**Table of elastic constant C11 and transverse speed of sound for crystals of three elements**

For 12 crystals of three elements, this entry gives elastic constant C11 and transverse speed of sound as obtained from SevenNet-0 calculations in SevenNet. Unlike the other columns, the mean atomic mass requires no calculation beyond the formula.

\begin{tabular}{lrrr}
\hline
crystal & C11 (GPa) & transverse speed of sound (km/s) & mean atomic mass (u) \\
\hline
NbMnFe4 (P6\_3mc) & 207.58 & 2.579 & 61.87 \\
LiSbF4 (R-3m) & 92.86 & 1.964 & 34.12 \\
InAgAu2 (I-4m2) & 114.47 & 0.570 & 154.16 \\
Al2GaN3 (P3m1) & 359.85 & 4.818 & 27.62 \\
Sr4Te3Se (Pm-3m) & 70.03 & 2.014 & 101.53 \\
CaRuO3 (cubic perovskite) & 221.92 & 2.817 & 37.83 \\
BaZrN2 (R-3m) & 239.72 & 3.332 & 64.14 \\
Mn2Co3Ni3 (P4mm) & 159.89 & 2.373 & 57.84 \\
Sc3In2N5 (R-3m) & 297.61 & 3.655 & 43.45 \\
AlCuIr (P3m1) & 284.30 & 2.025 & 94.25 \\
Ce2TeS2 (P-3m1) & 75.75 & 1.898 & 94.39 \\
Na6BiSb (P-6m2) & 25.73 & 1.393 & 58.59 \\
\hline
\end{tabular}

Of the crystals listed, Al2GaN3 has the highest elastic constant C11, 359.85 GPa, and Na6BiSb the lowest, 25.73 GPa. A higher transverse speed of sound goes, on the whole, with a higher elastic constant C11. Compared with InAgAu2, Sr4Te3Se has a higher transverse speed of sound, 2.014 km/s against 0.570 km/s. Even so, its elastic constant C11 of 70.03 GPa is lower than that of InAgAu2, 114.47 GPa. Another exception is formed by NbMnFe4 and AlCuIr, since NbMnFe4 combines the higher transverse speed of sound (2.579 km/s, versus 2.025 km/s for AlCuIr) with an elastic constant C11 that is lower (207.58 GPa, versus 284.30 GPa). Among the 3 crystals that contain nitrogen, the elastic constant C11 averages 299.06 GPa. The remaining crystals average 139.17 GPa.